This table covers 14 crystals of three elements. Its columns hold the mean nearest-neighbour distance, minimum optical phonon frequency and density, which we obtain from PET-OMat-S calculations in UPET.

```
crystal,structure,mean nearest-neighbour distance (Å),min. optical phonon at Γ (cm⁻¹),density (g/cm³)
Hf2ZnC,P6_3/mmc,2.45,36,10.90
Ni3Cu7Ag2,P-4m2,2.56,79,9.28
NbWO5,Pmmm,1.96,-112,5.90
CoNiSi4,P4/mmm,2.32,162,4.92
TaCo2O4,Imma,2.01,-34,7.41
Al3CdNi12,P4/mmm,2.51,79,7.99
AlCuAg,Pmmm,2.61,-67,6.01
Ge2Pb3C,I-4m2,2.59,30,7.61
SiSn3C2,Cm,2.09,20,5.61
Si3GeC2,Pmm2,2.00,97,3.74
AlCoAg2,R-3m,2.77,55,8.02
CoNi2Sn6,I4/mmm,2.69,53,8.07
K4CuAs2,R-3m,2.93,43,2.41
WGeO5,Amm2,1.89,83,6.13
```

Knowing the minimum optical phonon frequency of a crystal in this table tells us little about its mean nearest-neighbour distance. The 4 crystals that contain nickel have a mean minimum optical phonon frequency of 93 cm⁻¹, while the others average 15 cm⁻¹. The minimum optical phonon frequency ranges from −112 cm⁻¹ for NbWO5 to 162 cm⁻¹ for CoNiSi4. We write imaginary phonon frequencies here with a minus sign. Any such entry indicates that this form of the structure is unstable.